The values of formation energy, volume per atom and band gap shown here for 10 crystals of space group I4/mcm come from WC calculations carried out in SIESTA 5.4.2.

| crystal | formation energy (eV/atom) | volume per atom (Å³) | band gap (eV) |
|---|---|---|---|
| InSe | −0.46 | 26.730 | 0.00 |
| CsInS2 | −1.05 | 29.361 | 2.10 |
| CoGe2 | −0.17 | 13.809 | 0.00 |
| PdGe2 | −0.21 | 16.860 | 0.00 |
| KInS2 | −1.02 | 24.942 | 2.12 |
| AlPt3 | −0.74 | 14.713 | 0.00 |
| Cd2Pd | −0.28 | 18.970 | 0.00 |
| PdPb2 | −0.21 | 23.519 | 0.00 |
| AlPd3 | −0.66 | 14.470 | 0.00 |
| RbInS2 | −1.02 | 26.869 | 2.13 |

In this set, CoGe2 has the smallest volume per atom, at 13.809 Å³, and CsInS2 the largest volume per atom, at 29.361 Å³. A larger band gap tends to go with a larger volume per atom, although not in every case. This does not hold for KInS2 and InSe. The band gap of KInS2 is larger (2.12 eV against 0.00 eV), but its volume per atom of 24.942 Å³ is smaller than the 26.730 Å³ of InSe.

WC tends to give band gaps that are smaller than those measured.